Computed values: mean nearest-neighbour distance, elastic constant C11 and elastic constant C13 of crystals that contain sulfur

The table covers 17 crystals that contain sulfur. Its columns give the mean nearest-neighbour distance, elastic constant C11 and elastic constant C13, computed with PET-OMAD-S in UPET.

```
crystal,structure,mean nearest-neighbour distance (Å),C11 (GPa),C13 (GPa)
BaCuSF,P4/nmm,2.493,112,47.5
Zn4TeSe2S,I-4,2.404,84,49.3
ScAgSeS,R3m,2.639,128,64.3
Cu4SeS3,P3m1,2.225,105,74.9
MgZnCd2S4,P3m1,2.419,87,43.3
SrPb3Se2S2,R-3m,3.004,82,39.3
Mg4PbSe2S3,I4mm,2.582,115,28.6
Cu2TeS,P3m1,2.319,82,67.6
AlAgS2,I-42d,2.325,90,61.7
SnSF2,P4/mmm,2.167,182,0.8
Cd3Hg3SeS5,P3m1,2.541,78,41.9
Zn3HgTe2S2,P3m1,2.455,73,36.1
GeS,R3m,2.540,110,38.5
Sn6SeS5,P-3m1,2.880,93,52.1
TiSF2,P4/mmm,2.033,233,24.2
ZnBi2S4,I-42d,2.461,97,44.6
Cd2TeS,R-3m,2.804,89,54.2
```

The elastic constant C13 ranges from 0.8 GPa for SnSF2 to 74.9 GPa for Cu4SeS3. These crystals show no clear relation between elastic constant C11 and elastic constant C13. 3 crystals in the table contain fluorine. Their mean elastic constant C13 is 24.2 GPa. The rest average 49.7 GPa.